How crystals of three elements compare in minimum direct gap, effective electron mass, elastic constant C11 and Debye temperature

For 8 crystals of three elements, we calculated the minimum direct gap, effective electron mass, elastic constant C11 and Debye temperature. The calculations used HSE06 and were carried out in the unnamed code.

| crystal | minimum direct gap (eV) | electron mass (mₑ) | C11 (GPa) | elastic Debye temperature (K) |
|---|---|---|---|---|
| MgHgTe2 (I-42d) | 1.58 | 0.1 | 50 | 161 |
| KInSe2 (R-3m) | 2.18 | 0.2 | 72 | 231 |
| Zn2SeO (P-4m2) | 1.48 | 0.1 | 158 | 322 |
| InCuO2 (R-3m) | 2.65 | 0.5 | 194 | 356 |
| MgHfF6 (R-3) | 9.71 | 0.6 | 121 | 403 |
| CuScO2 (R-3m) | 3.68 | 0.7 | 228 | 475 |
| TiNiGe (half-Heusler) | 1.86 | 0.6 | 270 | 506 |
| MgZrN2 (P3m1) | 4.18 | 0.8 | 351 | 570 |

Crystals with a higher elastic constant C11 tend to have a higher Debye temperature as well. Compare Zn2SeO with MgHfF6. The elastic constant C11 is 158 GPa for Zn2SeO and 121 GPa for MgHfF6. The Debye temperature is 322 K for Zn2SeO and 403 K for MgHfF6. So Zn2SeO has the higher elastic constant C11 but the lower Debye temperature. The elastic constant C11 spans a range from 50 GPa for MgHgTe2 to 351 GPa for MgZrN2.